# Calculated density and mean nearest-neighbour distance for crystals of space group Pmm2

I calculated the density and mean nearest-neighbour distance of 8 crystals of space group Pmm2 with PBE, using VASP 6.6.1, and the values are collected in the table below. Keep in mind that the mean atomic mass is not a computed result. It is fixed by the composition.

```
crystal      mean atomic mass (u)  density (g/cm³)  mean nearest-neighbour distance (Å)
Al2In2AsP3                   56.4            3.885                                 2.45
YSc2AlGa2N6                  35.8            5.317                                 2.14
Zr2TiNbSi4                   54.4            5.419                                 2.64
LiAgSnSbAs                   86.0            5.492                                 2.71
ZrTiSiGe                     60.0            5.751                                 2.65
In3CuAg3Sn                  106.3            8.323                                 2.82
Fe2Co2Ni7Pt                  69.6           10.091                                 2.49
TaW2MoP4                     96.1           10.693                                 2.47
```

As far as I can see, density and mean atomic mass tend to rise together here. One case that goes against this is YSc2AlGa2N6 and Al2In2AsP3: YSc2AlGa2N6 has the higher density of the two (5.317 g/cm³ against 3.885 g/cm³), yet its mean atomic mass of 35.8 u is lower than the 56.4 u of Al2In2AsP3. Al2In2AsP3 is less dense than YSc2AlGa2N6 even though its atoms are heavier, because they take up more room: 24.116 Å³ per atom against 11.173 Å³. Of all the crystals here, TaW2MoP4 has the highest density, 10.693 g/cm³, and Al2In2AsP3 the lowest density, 3.885 g/cm³.